Each row of the table is one of 11 crystals that contain tungsten. The columns hold basal-plane product of resistivity and mean free path, mean nearest-neighbour distance and Drude plasma energy. These were obtained from calculations with r2SCAN in the unnamed code.

```
crystal,structure,basal-plane product of resistivity and mean free path (×10⁻¹⁶ Ω m²),mean nearest-neighbour distance (Å),Drude plasma energy (eV)
TaW2Mo,P4mm,8.92,2.75,7.1
Pt2WMo,P4/mmm,7.12,2.72,6.3
TaWMoN3,R3,7.80,2.19,6.1
VWC2,R3m,8.85,1.97,5.0
TiWN,R3m,10.35,2.09,4.8
Cu2W,P6/mmm,14.05,2.46,4.6
TaWGe,P3m1,17.00,2.65,4.5
HfVWC2,R3m,15.78,2.13,4.2
NbWGe4,P4/mmm,15.66,2.72,3.9
WMoGe,R3m,13.60,2.67,3.9
Ti3Zn2W,P4/mmm,10.70,2.72,3.4
```

Crystals with a higher Drude plasma energy mostly have a smaller basal-plane product of resistivity and mean free path. TaWGe and Ti3Zn2W are an example of an exception. Although the Drude plasma energy of TaWGe is higher, at 4.5 eV against 3.4 eV, its basal-plane product of resistivity and mean free path is larger, at 17.00 ×10⁻¹⁶ Ω m² against 10.70 ×10⁻¹⁶ Ω m².

Consider the 4 crystals that contain molybdenum. Their Drude plasma energy averages 5.8 eV. The remaining crystals average 4.3 eV. The Drude plasma energy ranges from 3.4 eV for Ti3Zn2W to 7.1 eV for TaW2Mo.